## Volume per atom, formation energy and density for crystals of space group C2/c

The table below lists the volume per atom, formation energy and density of 9 crystals of space group C2/c, calculated with PBEsol in VASP 6.6.1. From the formula alone follows the mean atomic mass, so this column is not a calculated result.

```
crystal,volume per atom (Å³),formation energy (eV/atom),density (g/cm³),mean atomic mass (u)
Al2SiO5,8.505,-3.00,3.955,20
La2FeCoO6,11.082,-2.45,7.321,49
NaTaGeO5,12.926,-2.37,5.726,45
Na3I2Cl,29.246,-1.53,3.390,60
RbReN2F2,16.828,-1.08,5.554,56
LiAuO2,12.854,-0.95,7.619,59
Sr2InPd2,24.913,-0.64,6.704,101
ZnBe2,9.939,0.13,4.645,28
Si6Sn5,21.346,0.27,5.389,69
```

Of all entries, Na3I2Cl has the largest volume per atom (29.246 Å³) and Al2SiO5 the smallest (8.505 Å³). There is a tendency for the volume per atom to be larger where the mean atomic mass is higher. Compared with NaTaGeO5, La2FeCoO6 has the higher mean atomic mass (49 u against 45 u), but its volume per atom, 11.082 Å³, is smaller than the 12.926 Å³ of NaTaGeO5. A close match in mean atomic mass does not mean a close match in volume per atom: Na3I2Cl and LiAuO2 have 60 u and 59 u, but 29.246 Å³ and 12.854 Å³.